Effective hole mass, minimum direct gap and effective electron mass in crystals that contain gallium, computed values

Using CP2K 2026.2 with PBE+D4, effective hole mass, minimum direct gap and effective electron mass were calculated for 18 crystals that contain gallium. The table gives the results. Relaxation of the structures was done separately, with PBEsol, before the runs listed here. The mean atomic mass is not a calculated result. It follows directly from the formula.

| crystal | mean atomic mass (u) | hole mass (mₑ) | minimum direct gap (eV) | electron mass (mₑ) |
|---|---|---|---|---|
| AlGa5P4N2 (Cm) | 43.96 | 0.272 | 0.32 | 0.12 |
| AlGaIn6N8 (P3m1) | 56.11 | 0.162 | 0.39 | 0.05 |
| Al4Ga4SbAs7 (Pm) | 64.56 | 0.144 | 0.42 | 0.06 |
| GaIn5P6 (P3m1) | 69.14 | 0.139 | 0.51 | 0.07 |
| Al5Ga2InSb2As6 (Pm) | 67.64 | 0.292 | 0.61 | 0.07 |
| AlGa4As5 (I-4) | 68.05 | 0.101 | 0.68 | 0.04 |
| Al2Ga3As5 (R3m) | 63.77 | 0.135 | 0.88 | 0.06 |
| AlGa3As3P (R3m) | 61.49 | 0.139 | 0.95 | 0.07 |
| AlGa2In3P6 (P31m) | 58.06 | 0.245 | 1.01 | 0.13 |
| GaBP2 (P3m1) | 35.62 | 0.320 | 1.03 | 0.32 |
| AlGa4InAs2P4 (Cm) | 57.87 | 0.201 | 1.22 | 0.10 |
| ZnGa2Te4 (I-4) | 102.18 | 0.207 | 1.35 | 0.20 |
| ZnGa2Se4 (I-4) | 74.39 | 0.277 | 1.52 | 0.14 |
| Al2Ga3P5 (R3m) | 41.80 | 0.264 | 1.86 | 0.37 |
| ZnGa2S4 (I-4) | 47.58 | 0.448 | 2.41 | 0.22 |
| AlGa2N3 (P6_3mc) | 34.74 | 0.575 | 2.51 | 0.22 |
| MgAlGaO4 (Imma) | 26.43 | 1.647 | 3.91 | 0.33 |
| BaAlGaO3F2 (P-62c) | 40.00 | 1.936 | 4.17 | 0.41 |

Of all entries, BaAlGaO3F2 has the largest minimum direct gap (4.17 eV) and AlGa5P4N2 the smallest (0.32 eV). The minimum direct gap mostly follows the effective electron mass: the larger the one, the larger the other, with some exceptions. Compare AlGa5P4N2 with Al2Ga3As5. The effective electron mass of AlGa5P4N2 is 0.12 mₑ, that of Al2Ga3As5 0.06 mₑ, and yet the minimum direct gap of AlGa5P4N2 (0.32 eV) is smaller than that of Al2Ga3As5 (0.88 eV). In ZnGa2S4 2.41 eV, ZnGa2Se4 1.52 eV, ZnGa2Te4 1.35 eV, only one element changes, moving down its group, and each step lowers the minimum direct gap.